The following table gathers 8 films with (001) faces that contain oxygen. For each of them, the band gap and electron affinity were obtained by calculation with r2SCAN+rVV10 in the unnamed code.

\begin{tabular}{lrrrr}
\hline
crystal & crystal structure & film & band gap (eV) & electron affinity (eV) \\
\hline
ZnMoO4(001) & P2/c & 7.3 Å & 2.6 & 5.27 \\
CdO(001) & rock salt & 9.4 Å & 0.3 & 4.72 \\
TiO2(001) & I4\_1/amd & 12.0 Å & 1.8 & 4.68 \\
MoPbO4(001) & I4\_1/a & 9.2 Å & 2.7 & 4.35 \\
TaInO4(001) & P2/c & 10.3 Å & 3.3 & 3.72 \\
ZrSiO4(001) & I4\_1/a & 10.5 Å & 4.6 & 3.17 \\
BaMoO4(001) & I4\_1/a & 12.6 Å & 4.4 & 2.76 \\
MgO(001) & rock salt & 12.6 Å & 4.2 & 1.23 \\
\hline
\end{tabular}

The band gap spans a range from 0.3 eV for CdO(001) up to 4.6 eV for ZrSiO4(001). On the whole, the band gap is smaller where the electron affinity is larger. This is a tendency, not a strict law. Compare ZrSiO4(001) with MgO(001). The electron affinity is 3.17 eV for ZrSiO4(001) and 1.23 eV for MgO(001), so that of ZrSiO4(001) is larger. Even so, the band gap of ZrSiO4(001), 4.6 eV, is larger than that of MgO(001), 4.2 eV.